For 14 point defects in crystals that contain sulfur, the gap between filled and empty levels and maximum atomic spin moment were calculated with PBEsol using GPAW, and the results are given below.

| crystal | crystal structure | defect | gap between filled and empty levels (eV) | max. spin moment of an atom (μB) |
|---|---|---|---|---|
| GeSnSeS3 | P1 | Br-doped, cell of 36 atoms | 0.13 | 0.17 |
| Zn2SeS | R3m | Bi-doped, cell of 28 atoms | 0.14 | 0.23 |
| CsMo3S3 | P6_3/m | Sb-doped, cell of 28 atoms | 0.10 | 0.18 |
| Cd2SeS | P3m1 | Cd vacancy (next to 1 S and 3 Se), cell of 31 atoms | 0.00 | 0.02 |
| Na2SO4 | Cmcm | Na vacancy (4-fold site), cell of 27 atoms | 0.00 | 0.05 |
| TeSO6 | R-3 | S vacancy, cell of 31 atoms | 0.00 | 0.49 |
| Sb2S3 | – | Sb-on-S antisite (2-fold site), sheet, cell of 30 atoms | 0.16 | 0.18 |
| Na2Cd3S4 | P-43m | Pt-doped, cell of 36 atoms | 0.00 | 0.51 |
| ZnGa2S4 | I-4 | Co-doped, cell of 35 atoms | 0.00 | 2.29 |
| In4SnS8 | R3m | P-doped, cell of 26 atoms | 0.00 | 0.24 |
| MnZnS2 | P3m1 | Sn-doped, cell of 36 atoms | 0.32 | 4.20 |
| Ga2SeS2 | I4_1md | Ga vacancy, cell of 39 atoms | 0.33 | 0.23 |
| Sr2GeS4 | P2_1/m | Lu-doped, cell of 28 atoms | 0.10 | 0.13 |
| Cs2S3 | Cmc2_1 | P-doped, cell of 30 atoms | 0.57 | 0.19 |

At 4.20 μB, Sn-doped MnZnS2 showed the largest maximum atomic spin moment of the table. The Cd vacancy in Cd2SeS showed the smallest maximum atomic spin moment, at 0.02 μB. Comparing maximum atomic spin moment with gap between filled and empty levels for these crystals gave no clear tendency in either direction. Averaged over the 3 crystals that contain zinc, the maximum atomic spin moment was 2.24 μB. For the remaining crystals the mean was 0.22 μB.